For 10 aluminium vacancies, the outward shift of the neighbours, defect formation energy and maximum shift of a host atom were calculated with PBE, using VASP 6.6.1. The values are given in the table below.

```
crystal    crystal structure                                                                               defect  mean outward shift of neighbours (Å)  defect formation energy (eV)  max. shift of a host atom (Å)
ScAlN2                   R3m                                                         Al vacancy, cell of 27 atoms                                 0.405                         8.185                          0.473
CrAl3O6                   R3                                           Al vacancy (site 1 of 3), cell of 39 atoms                                 0.172                         7.050                          0.229
Al2AsP                   R3m                                  Al vacancy (next to 1 As and 3 P), cell of 27 atoms                                 0.020                         4.825                          0.188
Al4GaAsP4                 Cm                                           Al vacancy (site 4 of 4), cell of 29 atoms                                −0.077                         4.772                          0.193
AlGa3As3P               Amm2                                                         Al vacancy, cell of 31 atoms                                −0.243                         3.482                          0.276
HfNbAlC                P-3m1                                                         Al vacancy, cell of 31 atoms                                −0.009                         3.142                          0.088
Zr2AlN              P6_3/mmc                                                         Al vacancy, cell of 31 atoms                                −0.015                         2.970                          0.074
TiTaAl4                 Amm2                                           Al vacancy (site 4 of 4), cell of 35 atoms                                −0.025                         2.046                          0.121
AlGaInSb3               P3m1                                                         Al vacancy, cell of 23 atoms                                −0.506                         1.864                          2.054
Al3Ag                 P4/mmm  Al vacancy (next to 12 Al), −1% biaxial strain in the (001) plane, cell of 31 atoms                                −0.038                         0.837                          0.041
```

Crystals with a higher defect formation energy mostly have a larger outward shift of the neighbours as well. This does not hold for the Al vacancy in Al4GaAsP4 and the Al vacancy in Zr2AlN. The defect formation energy of the Al vacancy in Al4GaAsP4 is higher (4.772 eV against 2.970 eV), but its outward shift of the neighbours is smaller (−0.077 Å against −0.015 Å). The largest outward shift of the neighbours in the table is found for the Al vacancy in ScAlN2 (0.405 Å), the smallest for the Al vacancy in AlGaInSb3 (−0.506 Å). For the 3 crystals that contain gallium, the mean outward shift of the neighbours is −0.275 Å. For the remaining crystals it is 0.073 Å. Only neutral defects were considered, and the pure elements were taken as the source and sink of the exchanged atoms.